Table of distance to the site's neighbours, substitution energy and change in volume per atom, calculated with PET-OMat-S in UPET 0.3.1, covering 8 point defects in crystals that contain germanium.

```json
[
  {"crystal": "Si3Ge2SnN8", "crystal structure": "C2", "defect": "Ga-doped, cell of 28 atoms", "mean distance to neighbours (Å)": 1.9292, "substitution energy (eV)": 2.8, "change in volume (%)": 2.3},
  {"crystal": "Ge2SiN4", "crystal structure": "Cc", "defect": "In-doped, cell of 28 atoms", "mean distance to neighbours (Å)": 2.0759, "substitution energy (eV)": 2.1, "change in volume (%)": 3.5},
  {"crystal": "CdGeP2", "crystal structure": "I-42d", "defect": "Si-doped, cell of 32 atoms", "mean distance to neighbours (Å)": 2.4682, "substitution energy (eV)": 1.1, "change in volume (%)": 0.5},
  {"crystal": "SiGe2", "crystal structure": "Pmn2_1", "defect": "Sb-doped, cell of 24 atoms", "mean distance to neighbours (Å)": 2.6452, "substitution energy (eV)": 0.7, "change in volume (%)": 2.3},
  {"crystal": "GeSe2", "crystal structure": "I-42d", "defect": "Te-doped, cell of 48 atoms", "mean distance to neighbours (Å)": 2.5999, "substitution energy (eV)": 0.4, "change in volume (%)": 0.9},
  {"crystal": "Ge", "crystal structure": "P6_3/mmc", "defect": "Sn-doped, cell of 36 atoms", "mean distance to neighbours (Å)": 2.6348, "substitution energy (eV)": 0.2, "change in volume (%)": 1.4},
  {"crystal": "GeSn", "crystal structure": "P3m1", "defect": "As-doped, cell of 24 atoms", "mean distance to neighbours (Å)": 2.6946, "substitution energy (eV)": 0.1, "change in volume (%)": 0.7},
  {"crystal": "Si7Ge", "crystal structure": "P-43m", "defect": "P-doped, cell of 32 atoms", "mean distance to neighbours (Å)": 2.3481, "substitution energy (eV)": 0.0, "change in volume (%)": -1.1}
]
```

There is a general tendency here for a larger change in volume per atom to go with a higher substitution energy. Against the trend, Sn-doped Ge has a substitution energy of 0.2 eV, lower than the 1.1 eV of Si-doped CdGeP2, even though its change in volume per atom of 1.4 % is larger than the 0.5 % of Si-doped CdGeP2.

Each defect is neutral, and its energy assumes atoms are exchanged with the pure elements.